The volume per atom and density given here for 8 crystals with the antifluorite structure come from PBE calculations in the unnamed plane-wave code. The formula, not the calculation, gives the mean atomic mass.

```
crystal  volume per atom (Å³)  density (g/cm³)  mean atomic mass (u)
Be2Ge                   12.92              3.9                 30.22
Pt2S                    16.82             13.9                140.74
Al2Au                   18.55              7.5                 83.64
Pd2Pt                   18.62             12.1                135.97
Ga2Cd                   23.04              6.1                 83.95
Ca2Sc                   43.61              1.6                 41.70
Rb2Ag                   56.58              2.7                 92.94
Rb2Na                   80.81              1.3                 64.64
```

Of these crystals, Rb2Na has the largest volume per atom, at 80.81 Å³, and Be2Ge the smallest volume per atom, at 12.92 Å³. A larger volume per atom tends to go with a lower density.

The tendency fails for Pd2Pt compared with Be2Ge: volume per atom 18.62 Å³ against 12.92 Å³, yet density 12.1 g/cm³ against 3.9 g/cm³, so its density is higher despite its larger volume per atom. Density is mean atomic mass over volume per atom. For Pd2Pt the mean atomic mass is 135.97 u, for Be2Ge only 30.22 u, so Pd2Pt is denser despite the larger volume per atom.